# Crystals that contain indium compared by mean nearest-neighbour distance and density

Calculations with PBEsol in SIESTA 5.4.2 provided the mean nearest-neighbour distance and density of 16 crystals that contain indium, which are summarized in the table below. The mean atomic mass requires no calculation of the crystal. It is obtained from the formula alone.

```json
[
  {"crystal": "AlIn3Sb2N2", "structure": "Cmm2", "mean nearest-neighbour distance (Å)": 2.24, "mean atomic mass (u)": 80, "density (g/cm³)": 6.0},
  {"crystal": "In6As5P", "structure": "P3m1", "mean nearest-neighbour distance (Å)": 2.63, "mean atomic mass (u)": 91, "density (g/cm³)": 5.4},
  {"crystal": "Sr2InCu3O7", "structure": "Pmmm", "mean nearest-neighbour distance (Å)": 2.04, "mean atomic mass (u)": 46, "density (g/cm³)": 6.2},
  {"crystal": "ZnGaInTe4", "structure": "I-4", "mean nearest-neighbour distance (Å)": 2.69, "mean atomic mass (u)": 109, "density (g/cm³)": 5.7},
  {"crystal": "GaIn2AsP2", "structure": "P3m1", "mean nearest-neighbour distance (Å)": 2.48, "mean atomic mass (u)": 73, "density (g/cm³)": 4.8},
  {"crystal": "GaIn3As4", "structure": "Cm", "mean nearest-neighbour distance (Å)": 2.56, "mean atomic mass (u)": 89, "density (g/cm³)": 5.4},
  {"crystal": "InAgSO", "structure": "P2/m", "mean nearest-neighbour distance (Å)": 2.30, "mean atomic mass (u)": 68, "density (g/cm³)": 6.4},
  {"crystal": "In2Se", "structure": "Pn-3m", "mean nearest-neighbour distance (Å)": 2.91, "mean atomic mass (u)": 103, "density (g/cm³)": 3.4},
  {"crystal": "InP", "structure": "Immm", "mean nearest-neighbour distance (Å)": 2.75, "mean atomic mass (u)": 73, "density (g/cm³)": 5.8},
  {"crystal": "InAlN2", "structure": "R-3m", "mean nearest-neighbour distance (Å)": 2.15, "mean atomic mass (u)": 42, "density (g/cm³)": 6.7},
  {"crystal": "AlIn2Sb3", "structure": "Imm2", "mean nearest-neighbour distance (Å)": 2.72, "mean atomic mass (u)": 104, "density (g/cm³)": 5.2},
  {"crystal": "In6Se", "structure": "R-3m", "mean nearest-neighbour distance (Å)": 2.70, "mean atomic mass (u)": 110, "density (g/cm³)": 5.4},
  {"crystal": "La2InAgSb4", "structure": "P-4m2", "mean nearest-neighbour distance (Å)": 3.13, "mean atomic mass (u)": 123, "density (g/cm³)": 7.6},
  {"crystal": "AlGaIn2As3P", "structure": "Pmm2", "mean nearest-neighbour distance (Å)": 2.48, "mean atomic mass (u)": 73, "density (g/cm³)": 4.8},
  {"crystal": "Sc2AlInN4", "structure": "Pmmm", "mean nearest-neighbour distance (Å)": 2.16, "mean atomic mass (u)": 36, "density (g/cm³)": 5.4},
  {"crystal": "InNi3N", "structure": "Pm-3m", "mean nearest-neighbour distance (Å)": 2.07, "mean atomic mass (u)": 61, "density (g/cm³)": 9.0}
]
```

Of all entries, Sr2InCu3O7 shows the smallest mean nearest-neighbour distance, 2.04 Å, and La2InAgSb4 the largest, 3.13 Å. The mean nearest-neighbour distance and the mean atomic mass tend to rise together: a larger mean nearest-neighbour distance usually comes with a higher mean atomic mass. Against this trend, InP has a larger mean nearest-neighbour distance than In6As5P (2.75 Å versus 2.63 Å), and still the mean atomic mass of InP is lower: 73 u against 91 u.